**Crystals that contain aluminium: minimum optical phonon frequencies**

The table below gives the minimum optical phonon frequencies of 10 crystals that contain aluminium, calculated with PBEsol in the unnamed code. Of the quantities tabulated, only the mean atomic mass is obtained from the formula rather than calculated.

```
crystal,structure,mean atomic mass (u),min. optical phonon at Γ (cm⁻¹)
Ti2AlCu,P4mm,47,156.08
Al3Co,P6_3/mmc,35,121.87
LiAlGe,P4/nmm,36,76.34
Sc3AlN4,C2/m,27,200.26
NbAlO4,Pnc2,31,144.10
TiAlC2,P4/mmm,25,215.24
AlCu5Hg2,I4/mmm,93,-46.90
Al3Cu3Ag,R3m,54,53.56
AlGaCO,R3m,31,143.71
La2LuAlO6,P4/mmm,58,-261.06
```

- In terms of minimum optical phonon frequency, TiAlC2 (215.24 cm⁻¹) and La2LuAlO6 (-261.06 cm⁻¹) mark the two ends of the range.
- Crystals with a higher mean atomic mass tend, on the whole, to have a lower minimum optical phonon frequency.
- Ti2AlCu and Al3Co illustrate an exception: the mean atomic mass of Ti2AlCu (47 u) is higher than that of Al3Co (35 u), but the minimum optical phonon frequency of Ti2AlCu (156.08 cm⁻¹) is higher than that of Al3Co (121.87 cm⁻¹).

In the phonon table, imaginary frequencies are listed as negative values. Any such entry indicates that the structure is unstable in this form.